## Values of Poisson's ratio, transverse speed of sound and volume per atom calculated for crystals of space group I-4m2

Calculations with PET-OMAD-S, carried out in UPET 0.3.1, provided the Poisson's ratio, transverse speed of sound and volume per atom of the 13 crystals of space group I-4m2 given in the table.

| crystal | Poisson's ratio | transverse speed of sound (km/s) | volume per atom (Å³) |
|---|---|---|---|
| LiIn2BiSe2 | 0.36 | 1.312 | 29.5 |
| Hg5Se2S3 | 0.38 | 1.318 | 26.7 |
| MgHg2SeS2 | 0.37 | 1.569 | 25.4 |
| AlIn6Sb7 | 0.29 | 1.977 | 33.8 |
| SrCuPdGe2 | 0.30 | 2.258 | 18.7 |
| AlIn2As3 | 0.29 | 2.328 | 26.3 |
| Zn3TeS2 | 0.31 | 2.413 | 21.9 |
| AlIn2As2N | 0.30 | 2.598 | 21.7 |
| LaYV2O8 | 0.33 | 3.123 | 14.2 |
| Be2CdS3 | 0.29 | 3.235 | 17.2 |
| TiMoN | 0.29 | 3.733 | 11.7 |
| InB2P3 | 0.27 | 3.861 | 15.3 |
| YScP2O8 | 0.29 | 4.204 | 11.2 |

With 4.204 km/s, YScP2O8 has the highest transverse speed of sound of all crystals in the table, whereas the transverse speed of sound of LiIn2BiSe2 is lowest, at 1.312 km/s. The transverse speeds of sound and volumes per atom in the table are broadly anticorrelated: crystals with a higher transverse speed of sound mostly show a smaller volume per atom.

Counter to this tendency, the volume per atom of AlIn6Sb7 (33.8 Å³) is larger than that of Hg5Se2S3 (26.7 Å³), even though the transverse speed of sound of AlIn6Sb7 is higher (1.977 km/s vs 1.318 km/s). The 3 crystals that contain selenium have a mean transverse speed of sound of 1.400 km/s, whereas the mean for the remaining crystals is 2.973 km/s.